**Crystals of space group P-3m1 compared by Drude plasma energy, basal-plane product of resistivity and mean free path and Fermi velocity**

We calculated the Drude plasma energy, basal-plane product of resistivity and mean free path and Fermi velocity of 12 crystals of space group P-3m1 with PBEsol in the unnamed code, and the results are listed below.

```
crystal  Drude plasma energy (eV)  basal-plane product of resistivity and mean free path (×10⁻¹⁶ Ω m²)  mean Fermi velocity (×10⁵ m/s)
LiTiS2                      3.901                                                                 10.4                            3.92
Ag2AuSb                     7.740                                                                  9.3                            9.91
RhRu                        7.527                                                                  4.4                            4.60
InAg                        8.599                                                                  7.9                           10.19
LiTiTe2                     2.778                                                                 16.2                            3.10
In3Ag                       8.930                                                                  8.2                           10.38
InAg2Au                     8.005                                                                  8.7                           10.38
RuMo                        6.630                                                                  5.3                            4.42
LiTiSe2                     3.552                                                                 11.7                            3.51
TiCuS2                      4.051                                                                  9.1                            3.50
LiTiO2                      4.506                                                                  7.7                            4.48
KTiS2                       3.074                                                                 12.4                            2.88
```

The Fermi velocity and the Drude plasma energy mostly go up together in this table: a higher Fermi velocity usually comes with a higher Drude plasma energy. LiTiS2 goes against this: its Fermi velocity is higher than that of TiCuS2 (3.92 ×10⁵ m/s against 3.50 ×10⁵ m/s), yet its Drude plasma energy is lower (3.901 eV against 4.051 eV).